Table of effective hole mass, effective electron mass, formation energy and band gap for crystals that contain scandium

Below are 15 crystals that contain scandium with their effective hole mass, effective electron mass, formation energy and band gap. The values come from calculations with PBE, run in VASP.

```
crystal,hole mass (mₑ),electron mass (mₑ),formation energy (eV/atom),band gap (eV)
ScAuC (P6_3mc),0.285,0.263,0.089,0.3
YSc2InN4 (I-4m2),0.405,0.307,-1.255,0.8
ScIn2N3 (P-3m1),0.425,0.142,-0.416,1.0
Sc4Al2GaN7 (R3m),0.610,0.417,-1.377,0.7
ScAl3Ga2N6 (P3m1),0.612,0.255,-1.088,2.7
Sc2Ga3InN6 (P3m1),0.616,0.270,-0.536,0.7
YSc2Al3O9 (Cmmm),0.725,0.742,-2.979,1.6
ScPb2SbO6 (Imm2),0.749,0.384,-1.869,2.8
LaYSc2O6 (R32),0.826,0.896,-3.487,3.9
ScZn3GaO6 (R3m),0.903,0.221,-1.895,1.1
Sc2ZnO4 (R3m),1.033,0.826,-2.853,2.8
Sc3GaB2N6 (Cm),1.048,1.554,-0.909,1.7
CsScNb2O7 (P4/mmm),1.355,0.482,-2.612,1.1
YSc2BiO6 (P-6m2),1.750,0.511,-2.927,1.3
Sc2TiPbO6 (R32),5.480,1.795,-2.687,1.6
```

Sc2TiPbO6 has the largest effective hole mass in the table, 5.480 mₑ. ScAuC has the smallest effective hole mass, 0.285 mₑ. Crystals with a larger effective electron mass mostly have a larger effective hole mass too.

This does not hold for Sc4Al2GaN7 and ScZn3GaO6. Sc4Al2GaN7 has the larger effective electron mass of the two, 0.417 mₑ against 0.221 mₑ. Its effective hole mass of 0.610 mₑ is smaller than the 0.903 mₑ of ScZn3GaO6. LaYSc2O6 and CsScNb2O7 likewise do not follow the tendency. With 0.896 mₑ, the effective electron mass of LaYSc2O6 is larger than the 0.482 mₑ of CsScNb2O7. Its effective hole mass of 0.826 mₑ is nonetheless smaller than 1.355 mₑ.